## Table of band gaps for crystals of four elements

For 7 crystals of four elements, the table gives band gaps as calculated with MS2 in GPAW. Before these calculations, all structures had been relaxed with r2SCAN. The mean atomic mass follows directly from each formula.

```
crystal,structure,mean atomic mass (u),band gap (eV)
Mg2SiGeO6,Cc,24.5,4.07
YInSi2O7,C2,33.8,4.09
HfTi7Si7Ge,Pm,48.9,0.00
VCu3SeS3,R3m,52.1,1.20
Ti2Mo2CN,I-4m2,52.3,0.00
InCdS2Cl,P2/m,65.4,1.02
Zn3PtTeSe3,P4/mmm,94.5,0.00
```

For the 3 crystals that contain silicon, the mean band gap is 2.72 eV. For the rest it is 0.55 eV. Crystals with a larger band gap mostly have a lower mean atomic mass. InCdS2Cl and HfTi7Si7Ge run against this: InCdS2Cl has the larger band gap (1.02 eV against 0.00 eV), yet its mean atomic mass is higher (65.4 u against 48.9 u).